We calculated the surface energy, ionisation energy, band gap and electron affinity of 6 films with (001) faces that contain bromine with r2SCAN, using VASP. The results are collected in the table.

```
crystal	crystal structure	film	surface energy (J/m²)	ionisation energy (eV)	band gap (eV)	electron affinity (eV)
BaBr2(001)	Pnma	14.8 Å	0.25	6.60	5.0	1.58
CaBr2(001)	rutile	4.4 Å	0.25	7.71	5.5	2.24
NaBrO3(001)	P2_13	13.3 Å	0.23	7.09	5.0	2.11
AgBr(001)	rock salt	14.2 Å	0.20	5.58	1.3	4.25
Rb2CuBr2Cl2(001)	Cmce	3.6 Å	0.15	6.02	1.2	4.80
MgInBr3(001)	Pnma	15.1 Å	0.08	5.90	2.3	3.61
```

There was a general trend in the table for the surface energy to be higher when the band gap was larger. Comparing MgInBr3(001) with AgBr(001) gave an exception. MgInBr3(001) had a larger band gap, 2.3 eV against 1.3 eV, and still a surface energy that was lower, 0.08 J/m² against 0.20 J/m².